For this sheet I ran PET-OMAD-S calculations in UPET 0.3.1 on 13 crystals of three elements. The table gives the resulting formation energy and entropy at 298 K.

| crystal | formation energy (eV/atom) | entropy at 298 K (J/(K·mol of atoms)) |
|---|---|---|
| RbKTe (half-Heusler) | -0.99 | 52.08 |
| Y3InAg2 (P-3m1) | -0.42 | 46.11 |
| CaAuAs (half-Heusler) | -0.71 | 43.91 |
| MgZnAg2 (Heusler) | -0.17 | 40.20 |
| CdSnAs2 (I-42d) | -0.09 | 39.86 |
| In2SbP (R3m) | -0.09 | 38.76 |
| Al2GaSb3 (P3m1) | -0.12 | 35.17 |
| Ca2PBr (R-3m) | -1.64 | 34.97 |
| Li2AuSn (F-43m) | -0.56 | 33.97 |
| Sc3PbC (Pm-3m) | -0.76 | 27.27 |
| Al4RhIr3 (Im-3m) | -0.97 | 26.73 |
| Ta3NbC4 (P4/mmm) | -0.68 | 22.80 |
| GeSiC2 (P-4m2) | 0.06 | 11.69 |

Sorting the crystals by formation energy does not bring their entropy at 298 K into any recognisable order. The entropy at 298 K ranges from 11.69 J/(K·mol of atoms) for GeSiC2 up to 52.08 J/(K·mol of atoms) for RbKTe. The mean entropy at 298 K is 20.59 J/(K·mol of atoms) among the 3 crystals that contain carbon and 39.18 J/(K·mol of atoms) among the others.